For 14 crystals that contain arsenic, the density and mean nearest-neighbour distance given here come from PET-OMat-S calculations run in UPET 0.3.1. Mean atomic masses are taken from the formulas, not from the calculations.

| crystal | structure | density (g/cm³) | mean nearest-neighbour distance (Å) | mean atomic mass (u) |
|---|---|---|---|---|
| GaInSbAs | C2/m | 6.664 | 2.891 | 95.3 |
| In2AsN | Pmc2_1 | 6.010 | 2.326 | 79.6 |
| Ga5SbAs4 | Cm | 5.116 | 2.507 | 77.0 |
| YCuAs2 | P4/nmm | 6.644 | 2.683 | 75.6 |
| PbAs2S4 | Pnma | 4.829 | 2.422 | 69.3 |
| Ga3AlAs4 | R3m | 4.684 | 2.488 | 67.0 |
| LiCdAs | half-Heusler | 5.055 | 2.747 | 64.8 |
| AlInAsP | I2_12_12_1 | 4.145 | 2.470 | 61.9 |
| MgGeAs2 | I-42d | 4.003 | 2.516 | 61.7 |
| BaMg2AsP | P3m1 | 3.652 | 2.794 | 58.4 |
| Al2GaAs3 | Cm | 4.080 | 2.481 | 58.1 |
| Na2FeCoAs2 | P-4m2 | 4.829 | 2.566 | 51.8 |
| NaAs | P2_12_12_1 | 3.263 | 2.736 | 49.0 |
| Al4GaAsP4 | R3m | 2.923 | 2.392 | 37.6 |

Where the mean atomic mass is higher, the density is mostly higher too. Compare MgGeAs2 with Na2FeCoAs2: the mean atomic mass is 61.7 u against 51.8 u, while the density is 4.003 g/cm³ against 4.829 g/cm³, so the density of MgGeAs2 is lower despite its higher mean atomic mass. More room per atom makes MgGeAs2 less dense than Na2FeCoAs2 even though its atoms are heavier. The volumes per atom are 25.59 Å³ and 17.80 Å³, and density is the mean atomic mass divided by the volume per atom. The density of GaInSbAs, 6.664 g/cm³, is the highest density listed, while that of Al4GaAsP4, 2.923 g/cm³, is the lowest density.